The Poisson's ratio, lattice parameter a and Debye temperature shown below were computed for 13 crystals of the CsCl type using SevenNet-0 in SevenNet.

\begin{tabular}{lrrr}
\hline
crystal & Poisson's ratio & a (Å) & elastic Debye temperature (K) \\
\hline
GdAg & 0.402 & 3.68 & 142.8 \\
YIr & 0.389 & 3.44 & 199.2 \\
LiMg & 0.328 & 3.43 & 356.0 \\
LuIr & 0.403 & 3.36 & 176.1 \\
InPd & 0.456 & 3.31 & 132.1 \\
NbMo & 0.425 & 3.24 & 257.7 \\
AlIr & 0.439 & 3.02 & 213.0 \\
MnZn & 0.369 & 3.01 & 238.5 \\
AlRu & 0.353 & 3.01 & 380.6 \\
NiGe & 0.486 & 2.95 & 99.9 \\
AlFe & 0.294 & 2.87 & 576.3 \\
AlCo & 0.328 & 2.85 & 514.8 \\
NiB & 0.431 & 2.51 & 398.3 \\
\hline
\end{tabular}

At one end of the range stands AlFe, with a Debye temperature of 576.3 K, and at the other NiGe, with 99.9 K. A higher Poisson's ratio generally goes along with a lower Debye temperature in this set. An example of an exception is provided by NiB and YIr. The Poisson's ratio is higher for NiB (0.431) than for YIr (0.389), but the Debye temperature is higher for NiB, at 398.3 K against 199.2 K.